**Density of states near the Fermi level, density and volume per atom of crystals that contain tellurium, calculated values**

The following table holds 15 crystals that contain tellurium together with their density of states near the Fermi level, density and volume per atom, all calculated by me with PBE in GPAW.

<table>
<tr><th>crystal</th><th>DOS within 0.2 eV of the Fermi level (states/eV per atom)</th><th>density (g/cm³)</th><th>volume per atom (Å³)</th></tr>
<tr><td>Zn3TeSe2 (P-3m1)</td><td>0.26</td><td>6.4</td><td>20.783</td></tr>
<tr><td>InSbTe2O2 (Cmmm)</td><td>0.30</td><td>6.2</td><td>23.280</td></tr>
<tr><td>Mn3CdTe4 (P-3m1)</td><td>0.59</td><td>6.7</td><td>24.498</td></tr>
<tr><td>Ti2P4Te (P-6m2)</td><td>0.49</td><td>3.3</td><td>24.703</td></tr>
<tr><td>Hg2Sn2TeS3 (Pmmm)</td><td>0.30</td><td>7.1</td><td>25.040</td></tr>
<tr><td>Cd3TeSe2 (P-3m1)</td><td>0.24</td><td>6.9</td><td>25.117</td></tr>
<tr><td>NbGaTe2 (P-3m1)</td><td>0.36</td><td>6.9</td><td>25.194</td></tr>
<tr><td>GaTe (rock salt)</td><td>0.42</td><td>6.4</td><td>25.679</td></tr>
<tr><td>HgTe (CsCl type)</td><td>0.80</td><td>9.9</td><td>27.532</td></tr>
<tr><td>Hg2TeSe (Fmmm)</td><td>0.49</td><td>8.8</td><td>28.568</td></tr>
<tr><td>LaCeTa2Te2 (P4mm)</td><td>1.59</td><td>8.4</td><td>29.521</td></tr>
<tr><td>Cd3Te2Se (C222)</td><td>0.01</td><td>6.2</td><td>30.000</td></tr>
<tr><td>ZrMoTe8 (P422)</td><td>0.32</td><td>6.6</td><td>30.301</td></tr>
<tr><td>NaBiTe2 (P4/mmm)</td><td>0.23</td><td>6.3</td><td>32.263</td></tr>
<tr><td>BaCuSnTe4 (I-4)</td><td>0.60</td><td>5.8</td><td>33.736</td></tr>
</table>

- Among these crystals, the volume per atom of BaCuSnTe4 is largest, at 33.736 Å³, while that of Zn3TeSe2 is smallest, at 20.783 Å³.
- I looked for a connection between the density of states near the Fermi level and the volume per atom but see none that is clear.
- The density of states near the Fermi level is nearly the same for Mn3CdTe4 and BaCuSnTe4 (0.59 states/eV per atom and 0.60 states/eV per atom), yet their volumes per atom differ clearly: 24.498 Å³ and 33.736 Å³.

With PBE, volumes usually come out slightly larger than measured, which makes the densities slightly too low.